Calculated mean nearest-neighbour distance and shear modulus of crystals of three elements

For 12 crystals of three elements, the mean nearest-neighbour distance and shear modulus given below were obtained from GFN1-xTB calculations carried out in tblite 0.8.0. The mean atomic mass is not a result of the calculations but follows directly from the chemical formula.

| crystal | structure | mean atomic mass (u) | mean nearest-neighbour distance (Å) | shear modulus (GPa) |
|---|---|---|---|---|
| Ag5AuCl6 | R3 | 79.1 | 2.615 | 5 |
| In5As2P3 | Imm2 | 81.7 | 2.588 | 21 |
| HfW3Se8 | P1 | 113.5 | 2.539 | 24 |
| Ga5SbAs4 | Cm | 77.0 | 2.511 | 28 |
| AlGa4As5 | R3m | 68.0 | 2.473 | 29 |
| Ga3AlAs4 | P3m1 | 67.0 | 2.467 | 29 |
| Si5Ge6Sn | Pm | 57.9 | 2.463 | 35 |
| Ga3AsP2 | P3m1 | 57.7 | 2.448 | 36 |
| TaSi3Ge4 | P-4m2 | 69.5 | 2.431 | 11 |
| Al5In3P8 | Cm | 45.4 | 2.422 | 31 |
| Al5GaAs6 | P31m | 54.5 | 2.421 | 29 |
| Al2AsP | Pmn2_1 | 40.0 | 2.385 | 33 |

Shear modulus and mean atomic mass are negatively correlated in this set: crystals whose shear modulus is higher mostly have a lower mean atomic mass. This does not apply to every pair. HfW3Se8 has a higher shear modulus than Ag5AuCl6 (24 GPa and 5 GPa) and nevertheless a higher mean atomic mass (113.5 u and 79.1 u). With 36 GPa, Ga3AsP2 has the highest shear modulus of all entries, whereas the shear modulus of Ag5AuCl6, 5 GPa, is the lowest.